Computed densities of states near the Fermi level: crystals that contain zirconium

The table lists the densities of states near the Fermi level of 13 crystals that contain zirconium, as calculated with PW91 in FLEUR MaX-R8.1. Prior to these calculations, the structures were relaxed with PBEsol. No calculation is needed for the mean atomic mass, which is given by the formula.

```
crystal	structure	DOS within 0.2 eV of the Fermi level (states/eV per atom)	mean atomic mass (u)
ZrCd2	cubic Laves	1.35	105.3
ZrZnNi4	F-43m	0.61	65.2
ZrTa2SiC2	P-3m1	0.60	84.2
ZrAlC2	R-3m	0.58	35.6
ZrTi2TaSi4	Pmm2	0.54	60.0
ZrHfWMo3	R3m	0.52	123.6
Zr2N	rutile	0.52	65.5
Zr2CuAuSi4	P-4m2	0.42	69.4
Zr2TaC2N	P3m1	0.30	66.9
ZrHfTi2Si4	Pm	0.28	59.7
ZrMoN2	P-6m2	0.27	53.8
Zr2Hf3C5	R-3m	0.15	77.8
ZrHf2C3	P-3m1	0.14	80.7
```

The mean atomic mass cannot be told from the density of states near the Fermi level here, since no clear relation between the two is found. Among the listed crystals, the density of states near the Fermi level is highest for ZrCd2, at 1.35 states/eV per atom, and lowest for ZrHf2C3, at 0.14 states/eV per atom. Averaged over the 4 crystals that contain hafnium, the density of states near the Fermi level is 0.27 states/eV per atom. For the remaining crystals, the average is 0.58 states/eV per atom.

These results do not indicate which of the crystals can be made. Some of them have so far existed only on paper.